Calculated shear modulus, volume per atom and band gap of crystals that contain oxygen

Here we look at 11 crystals that contain oxygen. Their shear modulus, volume per atom and band gap were calculated with AM05, using Quantum ESPRESSO, and are collected in the table. Unlike the other columns, the mean atomic mass comes straight from the formula and not from the calculations.

```
crystal,structure,shear modulus (GPa),volume per atom (Å³),band gap (eV),mean atomic mass (u)
WO3,ReO3 type,130.67,13.86,0.56,58
HfO2,fluorite,117.50,10.64,3.80,70
ZrO2,fluorite,111.07,10.83,3.33,41
TiO2,fluorite,88.93,9.08,1.14,27
SrO,rock salt,57.72,16.93,3.26,52
CdO,rock salt,46.41,13.11,0.00,64
LuYO3,P3m1,46.36,12.70,4.39,62
TiCO4,F-43m,35.31,16.37,3.52,21
BaGeO3,Amm2,33.33,14.21,1.11,52
SrO,P6_3/mmc,26.01,20.11,2.75,52
SrO,zinc blende,15.32,21.53,2.60,52
```

On the whole, the shear modulus decreases as the volume per atom increases. A case that runs against it is WO3, whose volume per atom of 13.86 Å³ exceeds the 9.08 Å³ of TiO2, while its shear modulus of 130.67 GPa is higher than the value for TiO2, 88.93 GPa. Comparing SrO (rock salt) with LuYO3 gives a further exception. With a volume per atom of 16.93 Å³, SrO (rock salt) lies above LuYO3 at 12.70 Å³, so SrO (rock salt) has the larger volume per atom. Even so, its shear modulus of 57.72 GPa is higher than the 46.36 GPa found for LuYO3. In the series TiO2 88.93 GPa, ZrO2 111.07 GPa, HfO2 117.50 GPa, only one element changes, and the shear modulus increases every time it is replaced by the next heavier one. Splitting the table helps: the 3 crystals that contain strontium average 33.02 GPa in shear modulus, while the others average 76.20 GPa.